**Comparing crystals of space group Cm by volume per atom and density**

The following table holds results for 16 crystals of space group Cm, namely their volume per atom and density. These were computed with PBE in the unnamed code. The mean atomic mass is taken from the formula of each crystal and does not come from the calculations.

```json
[
  {"crystal": "InP", "volume per atom (Å³)": 26.5, "density (g/cm³)": 4.58, "mean atomic mass (u)": 73},
  {"crystal": "Ga3AlAs4", "volume per atom (Å³)": 23.6, "density (g/cm³)": 4.70, "mean atomic mass (u)": 67},
  {"crystal": "Sn2Te", "volume per atom (Å³)": 32.3, "density (g/cm³)": 6.26, "mean atomic mass (u)": 122},
  {"crystal": "CuOs", "volume per atom (Å³)": 13.4, "density (g/cm³)": 15.74, "mean atomic mass (u)": 127},
  {"crystal": "In3P2", "volume per atom (Å³)": 26.0, "density (g/cm³)": 5.20, "mean atomic mass (u)": 81},
  {"crystal": "Pd3IrGe", "volume per atom (Å³)": 15.1, "density (g/cm³)": 12.83, "mean atomic mass (u)": 117},
  {"crystal": "NaTa3O3", "volume per atom (Å³)": 12.9, "density (g/cm³)": 11.32, "mean atomic mass (u)": 88},
  {"crystal": "BaMgTiO3", "volume per atom (Å³)": 19.6, "density (g/cm³)": 3.64, "mean atomic mass (u)": 43},
  {"crystal": "BiTe", "volume per atom (Å³)": 33.2, "density (g/cm³)": 8.42, "mean atomic mass (u)": 168},
  {"crystal": "SiC7", "volume per atom (Å³)": 7.0, "density (g/cm³)": 3.35, "mean atomic mass (u)": 14},
  {"crystal": "Sc5Al11N16", "volume per atom (Å³)": 11.8, "density (g/cm³)": 3.29, "mean atomic mass (u)": 23},
  {"crystal": "Al3TlP4", "volume per atom (Å³)": 22.5, "density (g/cm³)": 3.78, "mean atomic mass (u)": 51},
  {"crystal": "Al3GaO6", "volume per atom (Å³)": 10.0, "density (g/cm³)": 4.09, "mean atomic mass (u)": 25},
  {"crystal": "HfSn3O8", "volume per atom (Å³)": 14.3, "density (g/cm³)": 6.43, "mean atomic mass (u)": 55},
  {"crystal": "TiSn2O6", "volume per atom (Å³)": 12.8, "density (g/cm³)": 5.50, "mean atomic mass (u)": 42},
  {"crystal": "Al3B2N5", "volume per atom (Å³)": 12.4, "density (g/cm³)": 2.31, "mean atomic mass (u)": 17}
]
```

- Looking at the density column, CuOs comes out on top with 15.74 g/cm³ and Al3B2N5 at the bottom with 2.31 g/cm³.
- As a general tendency, the mean atomic mass and the density rise together: crystals whose mean atomic mass is higher usually have a higher density.
- TiSn2O6 and InP are one counterexample. The mean atomic mass of InP (73 u) is higher than that of TiSn2O6 (42 u), but the density of InP (4.58 g/cm³) is lower than that of TiSn2O6 (5.50 g/cm³).
- Although the atoms of InP are heavier, it is the less dense of the two, because they take up more room: the volume per atom is 26.5 Å³ against 12.8 Å³ for TiSn2O6. Density is the mean atomic mass divided by the volume per atom, so this larger volume accounts for the result.
- Taken together, the 5 crystals in the table that contain aluminium have a mean density of 3.63 g/cm³. For the other crystals, the mean is 7.57 g/cm³.